Calculated gap between filled and empty levels and defect formation energy of point defects in crystals that contain indium

The table below gives gap between filled and empty levels and defect formation energy for 10 point defects in crystals that contain indium. All values were obtained from PBEsol calculations carried out in VASP.

\begin{tabular}{lrrrr}
\hline
crystal & crystal structure & defect & gap between filled and empty levels (eV) & defect formation energy (eV) \\
\hline
YAl6GaIn4N12 & P1 & N vacancy (site 2 of 12), cell of 23 atoms & 0.000 & 3.796 \\
GaInAs2 & Cm & As vacancy (site 2 of 6), cell of 23 atoms & 0.000 & 2.424 \\
GaIn5P6 & P-4m2 & P vacancy (site 1 of 3), cell of 23 atoms & 0.000 & 2.619 \\
AlInSbP & P-4m2 & P-on-Sb antisite, cell of 32 atoms & 0.126 & -0.615 \\
AlGaIn2N4 & P3m1 & In-on-Ga antisite, cell of 32 atoms & 0.593 & 1.116 \\
AlGaInN3 & P3m1 & Ga-on-Al antisite (site 2 of 2), cell of 36 atoms & 0.753 & 1.681 \\
ScInN2 & P3m1 & Sc-on-In antisite (site 1 of 3), cell of 36 atoms & 1.159 & -4.222 \\
GaInS2 & Pmn2\_1 & In-on-Ga antisite, cell of 32 atoms & 1.295 & 0.169 \\
YAl2InN4 & P3m1 & Y-on-In antisite, +3\% biaxial strain in the (0001) plane, cell of 32 atoms & 1.557 & -2.936 \\
AlGa2InO6 & Cm & Al-on-Ga antisite (6-fold site), cell of 30 atoms & 1.897 & -2.910 \\
\hline
\end{tabular}

The gap between filled and empty levels and the defect formation energy broadly move in opposite directions: a larger gap between filled and empty levels usually goes with a lower defect formation energy. The Ga-on-Al antisite in AlGaInN3 runs against this trend. Its gap between filled and empty levels is larger than that of the P-on-Sb antisite in AlInSbP (0.753 eV against 0.126 eV), yet its defect formation energy is higher (1.681 eV against -0.615 eV). One more departure from the trend concerns the Al-on-Ga antisite in AlGa2InO6 and the Sc-on-In antisite in ScInN2, where the crystal with the larger gap between filled and empty levels, the Al-on-Ga antisite in AlGa2InO6 at 1.897 eV against 1.159 eV, does not have the expected defect formation energy: its value of -2.910 eV is higher than the -4.222 eV found for the Sc-on-In antisite in ScInN2. Only neutral defects are considered, and the pure elements serve as the source and sink for the exchanged atoms.